Defect formation energy and outward shift of the neighbours computed for point defects in crystals that contain nitrogen

Here are 8 point defects in crystals that contain nitrogen. For each I give the defect formation energy and outward shift of the neighbours as I calculated them at the PET-MAD-S 1.6 level with UPET.

| crystal | crystal structure | defect | defect formation energy (eV) | mean outward shift of neighbours (Å) |
|---|---|---|---|---|
| ScInN2 | R-3m | N vacancy (next to 6 In), cell of 31 atoms | 1.6 | 0.0 |
| Hf8C3N5 | C2/m | C-on-N antisite (site 3 of 3), cell of 32 atoms | 2.1 | 0.0 |
| HfTi3N4 | Pmmm | N vacancy (site 2 of 3), cell of 31 atoms | 2.9 | 0.0 |
| Hf2TiCN2 | P3m1 | Hf vacancy (next to 6 N), cell of 23 atoms | 3.2 | 0.1 |
| Zr2CN | R-3m | N vacancy, cell of 27 atoms | 3.5 | 0.1 |
| TaNb2N3 | P-6m2 | N vacancy (next to 3 Nb and 3 Ta), cell of 23 atoms | 3.6 | 0.0 |
| Sc3GaN4 | P4/mmm | Ga vacancy, cell of 31 atoms | 4.2 | 0.2 |
| ZrTiN | Cmmm | N vacancy (next to 4 Ti and 2 Zr), cell of 23 atoms | 4.7 | 0.1 |

I see a general trend: a larger outward shift of the neighbours usually comes with a higher defect formation energy. The Hf vacancy in Hf2TiCN2 and the N vacancy in TaNb2N3 don't fit the trend. Although the Hf vacancy in Hf2TiCN2 has the larger outward shift of the neighbours (0.1 Å versus 0.0 Å), its defect formation energy is lower: 3.2 eV against 3.6 eV. I get the highest defect formation energy for the N vacancy in ZrTiN (4.7 eV) and the lowest defect formation energy for the N vacancy in ScInN2 (1.6 eV).